I've put the minimum direct gap and effective electron mass of 9 crystals of space group P-3m1 into the table below. The figures come from r2SCAN+rVV10 calculations run in VASP 6.6.1. I should mention that the crystal structures were relaxed beforehand with rev-vdW-DF2, not with the method used here. The mean atomic masses come straight from the chemical formulae rather than from the calculations.

| crystal | minimum direct gap (eV) | electron mass (mₑ) | mean atomic mass (u) |
|---|---|---|---|
| Cd2Bi2Se5 | 0.642 | 0.13 | 115 |
| Sr2Bi2Se5 | 0.892 | 0.24 | 110 |
| HfSnS4 | 1.952 | 0.46 | 71 |
| Ge2Sb2S5 | 0.489 | 0.23 | 61 |
| ZrSnS4 | 1.853 | 0.51 | 56 |
| TiSnS4 | 0.828 | 0.74 | 49 |
| Sc2Ge2S5 | 1.077 | 0.42 | 44 |
| Ga2Ge2O5 | 1.219 | 0.89 | 41 |
| BSbN2 | 2.255 | 0.53 | 40 |

Ga2Ge2O5 has the largest effective electron mass in the table, at 0.89 mₑ, and Cd2Bi2Se5 the smallest, at 0.13 mₑ. If you compare two crystals, the one with the higher mean atomic mass usually has the smaller effective electron mass. ZrSnS4 goes against this: its mean atomic mass is higher than that of Sc2Ge2S5 (56 u against 44 u), yet its effective electron mass is larger (0.51 mₑ against 0.42 mₑ). Down the group, the effective electron mass drops step by step: TiSnS4 0.74 mₑ, ZrSnS4 0.51 mₑ, HfSnS4 0.46 mₑ.